Crystals of space group Amm2, calculated formation energy, volume per atom, minimum direct gap and density

The table below lists the formation energy, volume per atom, minimum direct gap and density of 12 crystals of space group Amm2, as calculated with PBEsol in CP2K 2026.2.

\begin{tabular}{lrrrr}
\hline
crystal & formation energy (eV/atom) & volume per atom (Å³) & minimum direct gap (eV) & density (g/cm³) \\
\hline
ZrHf3O8 & -3.6552 & 10.8 & 4.49 & 9.67 \\
Hf3TiO8 & -3.5101 & 10.5 & 2.86 & 9.41 \\
Zr3TiO8 & -3.3601 & 10.8 & 2.82 & 5.76 \\
SrZrO3 & -3.3476 & 14.3 & 3.63 & 5.25 \\
Sr2ZrTiO6 & -3.2963 & 13.3 & 3.11 & 5.11 \\
Hf3SnO8 & -3.1151 & 11.1 & 2.86 & 9.78 \\
SrZr2PbO6 & -2.9478 & 14.5 & 3.58 & 6.56 \\
K2TaNbO6 & -2.7001 & 12.7 & 1.81 & 5.86 \\
Sr2TiSnO6 & -2.6910 & 13.0 & 2.93 & 5.58 \\
ZrGeO3 & -2.4035 & 14.2 & 2.90 & 4.96 \\
AlGa2InP4 & -0.3861 & 21.7 & 1.23 & 3.87 \\
Ag2BrCl & -0.3820 & 21.2 & 1.33 & 6.47 \\
\hline
\end{tabular}

Crystals with a larger volume per atom mostly have a higher formation energy as well. An exception is found in SrZrO3 and K2TaNbO6: SrZrO3 has the larger volume per atom of the two (14.3 Å³ against 12.7 Å³), yet its formation energy is lower than that of K2TaNbO6 (-3.3476 eV/atom against -2.7001 eV/atom). A further exception is given by SrZr2PbO6 and Sr2TiSnO6. The larger volume per atom is found for SrZr2PbO6 (14.5 Å³ against 13.0 Å³), yet its formation energy (-2.9478 eV/atom) is lower than that of Sr2TiSnO6 (-2.6910 eV/atom). The 6 crystals that contain zirconium have a mean formation energy of -3.1684 eV/atom, the others one of -2.1307 eV/atom. Of the crystals listed, Ag2BrCl has the highest formation energy, at -0.3820 eV/atom, and ZrHf3O8 the lowest, at -3.6552 eV/atom.